### Computed values of shear modulus, transverse speed of sound and Poisson's ratio for crystals that contain arsenic

For 19 crystals that contain arsenic, the table gives the shear modulus, transverse speed of sound and Poisson's ratio as calculated with PBEsol in the unnamed code.

| crystal | structure | shear modulus (GPa) | transverse speed of sound (km/s) | Poisson's ratio |
|---|---|---|---|---|
| Sc5As4Se | I4/m | 60.6 | 3.5 | 0.2321 |
| Ga2AsP | P-4m2 | 48.0 | 3.2 | 0.2417 |
| TaMoAs4 | P2/m | 92.5 | 3.1 | 0.2447 |
| Al3BAs2P2 | Fmm2 | 53.6 | 4.0 | 0.2567 |
| Mo6As5P | P-62m | 118.5 | 3.7 | 0.2600 |
| TaWMoAs3 | P3m1 | 112.6 | 3.1 | 0.2640 |
| Al3GaAs2P2 | Pm | 43.7 | 3.5 | 0.2662 |
| Al2SbAs | Pmm2 | 33.2 | 2.9 | 0.2720 |
| GaInAs2 | R3m | 32.2 | 2.4 | 0.2735 |
| Al3In3SbAs4P | Cm | 31.2 | 2.6 | 0.2855 |
| Cd2SiGeAs2P2 | C2 | 34.2 | 2.6 | 0.2908 |
| Ga3In2AsN4 | P1 | 64.1 | 3.2 | 0.2921 |
| In4AsP3 | Amm2 | 30.8 | 2.5 | 0.2924 |
| Th4As3PTe4 | I-42m | 40.4 | 2.1 | 0.2956 |
| Na4Zn3HgAs4 | I-42m | 18.9 | 1.9 | 0.2984 |
| SrTiNiAs2 | I-4m2 | 31.8 | 2.3 | 0.3080 |
| Th4As3P | Im-3m | 47.7 | 2.1 | 0.3081 |
| Y2TaAs3O | Immm | 40.5 | 2.4 | 0.3348 |
| In2AsN | P-4m2 | 30.1 | 2.2 | 0.3402 |

The highest shear modulus in the table belongs to Mo6As5P, the lowest shear modulus to Na4Zn3HgAs4. A higher transverse speed of sound is, for the most part, accompanied by a higher shear modulus. The tendency does not hold for Al3In3SbAs4P and Th4As3P. Although Al3In3SbAs4P has a higher transverse speed of sound (2.6 km/s, compared with 2.1 km/s), its shear modulus is lower: 31.2 GPa against 47.7 GPa. Some of these crystals exist only on paper, and calculations of this kind do not reveal which of them can be made.